What follows is a table of 7 films with (001) faces. For each, the electron affinity and band gap come from calculations with HSE06, carried out in VASP 6.6.1. The crystal structures used here had been relaxed beforehand with a different method, PBEsol.

```
crystal       crystal structure                               film  electron affinity (eV)  band gap (eV)
NaTaO3(001)                Pnma                             10.9 Å                   3.018           4.41
HfTiO4(001)                P2/c                             10.1 Å                   3.306           3.71
SiGeSn(001)                C2/m                   10.6 Å, H-capped                   3.482           1.55
TiO2(001)                P2_1/c                             12.3 Å                   4.382           4.22
SiGe2Cl(001)                  –  10 Å, H-capped, Cl at the surface                   4.803           1.47
GeSnO4(001)              P2_1/c                             10.2 Å                   5.986           2.58
TiGe2O6(001)               C2/c                              7.9 Å                   7.172           0.48
```

No crystal here exceeds NaTaO3(001) in band gap, which reaches 4.41 eV, and none falls below TiGe2O6(001), at 0.48 eV. As a rule of thumb, the electron affinity runs against the band gap here. A crystal whose band gap is larger mostly has an electron affinity that is smaller. One exception is TiO2(001). Its band gap of 4.22 eV is larger than the 3.71 eV of HfTiO4(001), but its electron affinity, at 4.382 eV, is larger than that of HfTiO4(001), at 3.306 eV. On average, the band gap is 1.52 eV for the 4 crystals that contain germanium and 4.11 eV for the remaining ones.